### Maximum atomic spin moments of crystals of two elements, calculated values

The following table reports calculated maximum atomic spin moments for 10 crystals of two elements. The calculations were made with r2SCAN, and the unnamed code was used throughout. Before these calculations, the structures were relaxed with a different method, PBE. The mean atomic mass given in the table is determined by the composition alone and does not derive from the calculations.

```
crystal   structure  max. spin moment of an atom (μB)  mean atomic mass (u)
Ni2O3          R-3c                              0.96                  33.1
MnS2          Fd-3m                              3.02                  39.7
Cr2Cl5         C2/c                              3.35                  40.2
FeB            Cmcm                              1.94                  33.3
FeCo3        P4/mmm                              2.95                  58.2
Mn4O5          Cmcm                              4.12                  33.3
NiPt3    Cu3Au type                              1.10                 161.0
MoTe2          Pa-3                              1.92                 117.0
NiPd5         P-3m1                              1.16                  98.5
TiF3      ReO3 type                              0.74                  26.2
```

At the upper end of the range in maximum atomic spin moment stands Mn4O5, with 4.12 μB. At the lower end stands TiF3, with 0.74 μB. The values of the mean atomic mass and those of the maximum atomic spin moment vary independently of one another, as far as this table shows. Although the mean atomic mass of Ni2O3 (33.1 u) is close to that of Mn4O5 (33.3 u), their maximum atomic spin moments differ markedly: 0.96 μB against 4.12 μB.